We report the minimum direct gaps of 16 crystals that contain magnesium, calculated at the revPBE level with SIESTA. Before the calculations, the structures were relaxed using PBEsol. The mean atomic mass is set by the formula, not by the calculations.

| crystal | structure | mean atomic mass (u) | minimum direct gap (eV) |
|---|---|---|---|
| MgTe3 | P-42_1m | 101.78 | 0.716 |
| MgSiO3 | C2/m | 20.08 | 4.901 |
| MgZnO2 | C2/m | 30.42 | 2.636 |
| La2MgGeO6 | P4/mmm | 47.07 | 3.088 |
| Mg2CdO3 | C2/m | 34.84 | 2.442 |
| MgGeO3 | C2/m | 28.99 | 2.993 |
| MgZr2PbS6 | Pmm2 | 60.63 | 1.674 |
| Mg2SiSnN4 | I-4 | 31.43 | 2.667 |
| MgZnAl4O8 | F-43m | 23.26 | 4.683 |
| Rb2LuYMg8Sb8 | C2/m | 80.17 | 0.500 |
| MgZnGa4O8 | F-43m | 35.47 | 3.196 |
| MgSc4ZnO8 | F-43m | 28.39 | 3.761 |
| La2MgTiO6 | P2_1/c | 44.60 | 3.290 |
| Y2MgGeO6 | P4/mmm | 37.07 | 3.036 |
| Mg6Te5Se | P-3m1 | 71.90 | 1.210 |
| MgGaInO4 | R3m | 38.98 | 2.340 |

As a general tendency, the mean atomic mass is lower in crystals whose minimum direct gap is larger. La2MgTiO6 and MgZnO2 go against this trend: La2MgTiO6 has the larger minimum direct gap of the two (3.290 eV against 2.636 eV), yet its mean atomic mass is higher (44.60 u against 30.42 u).

In this set, the minimum direct gap spans 0.500 eV (Rb2LuYMg8Sb8) to 4.901 eV (MgSiO3). The 11 crystals that contain oxygen have a mean minimum direct gap of 3.306 eV, compared with 1.353 eV for the rest.